## Calculated maximum atomic spin moment and gap between filled and empty levels of point defects in crystals that contain gallium

This table gives maximum atomic spin moment and gap between filled and empty levels for 6 point defects in crystals that contain gallium, all values calculated with PW91 in VASP. All structures are those obtained by prior relaxation with PBEsol.

| crystal | crystal structure | defect | max. spin moment of an atom (μB) | gap between filled and empty levels (eV) |
|---|---|---|---|---|
| GaInCu2O4 | P-3m1 | Ga vacancy, cell of 31 atoms | 0.215 | 0.000 |
| ScAlGa2N4 | P-42m | Cd-doped, cell of 32 atoms | 0.103 | 0.000 |
| GaP | R-3m | Ga-on-P antisite, +0.75% biaxial strain in the (0001) plane, cell of 28 atoms | 0.000 | 0.000 |
| Al2GaInO6 | Cm | Al vacancy (6-fold site), cell of 29 atoms | 0.512 | 0.047 |
| Al2GaInSe6 | P1 | 16.7% Ti | 0.752 | 0.099 |
| AlGaInN3 | Imm2 | In vacancy, cell of 29 atoms | 0.428 | 0.183 |

Maximum atomic spin moment and gap between filled and empty levels tend to rise together, a larger maximum atomic spin moment mostly going with a larger gap between filled and empty levels. The tendency does not hold for the Al vacancy in Al2GaInO6 and the In vacancy in AlGaInN3: the maximum atomic spin moment of the Al vacancy in Al2GaInO6 is larger (0.512 μB against 0.428 μB), while its gap between filled and empty levels is smaller (0.047 eV against 0.183 eV).